### Effective electron mass, density and formation energy of crystals of three elements

The effective electron mass, density and formation energy given here for 12 crystals of three elements are results of PBE+D3(BJ) calculations carried out with GPAW.

| crystal | structure | electron mass (mₑ) | density (g/cm³) | formation energy (eV/atom) |
|---|---|---|---|---|
| In8Se5S3 | Cm | 0.091 | 5.24 | -0.530 |
| Na2Cd3Te4 | P-43m | 0.109 | 4.96 | -0.486 |
| Ga8Se5S3 | Cm | 0.148 | 4.63 | -0.624 |
| Al3Ga5Te8 | P3m1 | 0.295 | 5.02 | -0.306 |
| GeSnS4 | P3m1 | 0.359 | 4.23 | -0.436 |
| ZnSn2O3 | Cmm2 | 0.496 | 5.69 | -1.207 |
| W4Se5S3 | P3m1 | 0.519 | 8.99 | -0.703 |
| Mo4Se7S | P3m1 | 0.597 | 6.92 | -0.722 |
| CdGeI4 | Pm | 0.627 | 5.43 | -0.766 |
| Al3Ga5S8 | P3m1 | 0.669 | 3.30 | -0.810 |
| GaCuCl4 | P2/m | 0.675 | 3.62 | -0.904 |
| HfSnI8 | P2 | 1.117 | 5.45 | -0.951 |

The effective electron mass mostly decreases as the formation energy increases. This does not hold for Al3Ga5Te8 and In8Se5S3. The formation energy of Al3Ga5Te8 is higher, -0.306 eV/atom against -0.530 eV/atom, while its effective electron mass is larger, 0.295 mₑ against 0.091 mₑ.

In addition, CdGeI4 deviates from the tendency when compared with ZnSn2O3. Its formation energy is higher (-0.766 eV/atom compared with -1.207 eV/atom), whereas its effective electron mass is larger than that of ZnSn2O3 (0.627 mₑ compared with 0.496 mₑ). Among the crystals listed, the formation energy is highest for Al3Ga5Te8 at -0.306 eV/atom and lowest for ZnSn2O3 at -1.207 eV/atom.